## Calculated minimum direct gaps of crystals that contain hafnium

Calculations with HSE06 in VASP give the minimum direct gaps of the 16 crystals that contain hafnium collected in the table. The geometries were not relaxed with the method used here but beforehand with r2SCAN. The mean atomic mass follows from the formula of each crystal and is not among the calculated results.

| crystal | structure | mean atomic mass (u) | minimum direct gap (eV) |
|---|---|---|---|
| HfTiS4 | Cmmm | 59.1 | 0.738 |
| HfRuTe | half-Heusler | 135.7 | 0.787 |
| Mg4HfTiS8 | P222_1 | 41.4 | 2.071 |
| HfRhSb | half-Heusler | 134.4 | 2.205 |
| Mg2HfTiO6 | Fm-3m | 37.1 | 2.549 |
| Hf2SN2 | P-3m1 | 83.4 | 2.977 |
| HfTi3O8 | Cmmm | 37.5 | 3.584 |
| KScHf2O6 | P4/mmm | 53.7 | 3.634 |
| HfPbO3 | Amm2 | 86.7 | 3.946 |
| Hf3SiO8 | Immm | 57.6 | 4.343 |
| ZrHf2TiO8 | Cm | 52.0 | 4.635 |
| Ba2ZrHfO6 | Fm-3m | 64.0 | 4.897 |
| ZrHf2O6 | Immm | 60.5 | 5.190 |
| HfSiO4 | P-3m1 | 45.1 | 5.335 |
| HfO2 | fluorite | 70.2 | 5.463 |
| HfO2 | P2_1/c | 70.2 | 5.696 |

There is no obvious connection here between minimum direct gap and mean atomic mass. The minimum direct gap ranges from 0.738 eV for HfTiS4 to 5.696 eV for HfO2 (P2_1/c). Among the crystals listed, 11 contain oxygen. Their minimum direct gap averages 4.479 eV, compared with 1.756 eV for the others.